# Table of crystals that contain manganese with maximum atomic spin moment and density of states near the Fermi level

The table below lists the maximum atomic spin moment and density of states near the Fermi level of 7 crystals that contain manganese, all calculated with r2SCAN+rVV10 in VASP 6.6.1. Before these calculations, the structures had been relaxed with a different method, PBE.

```
crystal      structure  max. spin moment of an atom (μB)  DOS within 0.2 eV of the Fermi level (states/eV per atom)
ZrNbMn            Imma                             2.317                                                      0.820
Mn3Fe3Ge2         R-3m                             3.004                                                      0.629
Sc2MnS4Cl2      I4/mmm                             3.653                                                      0.572
MnFeO2        I4_1/amd                             4.449                                                      0.479
MnNi3       Cu3Au type                             3.637                                                      0.484
MnFePt2          I-4m2                             3.923                                                      0.485
Mg7Mn            Fm-3m                             4.170                                                      0.560
```

There is a general tendency for the maximum atomic spin moment to be smaller when the density of states near the Fermi level is higher, but it is a tendency, not a strict rule. For Mg7Mn and MnNi3, the density of states near the Fermi level is 0.560 states/eV per atom and 0.484 states/eV per atom, and the maximum atomic spin moment is 4.170 μB and 3.637 μB. Here the crystal with the higher density of states near the Fermi level has the larger maximum atomic spin moment, against the tendency. The maximum atomic spin moment ranges from 2.317 μB for ZrNbMn up to 4.449 μB for MnFeO2.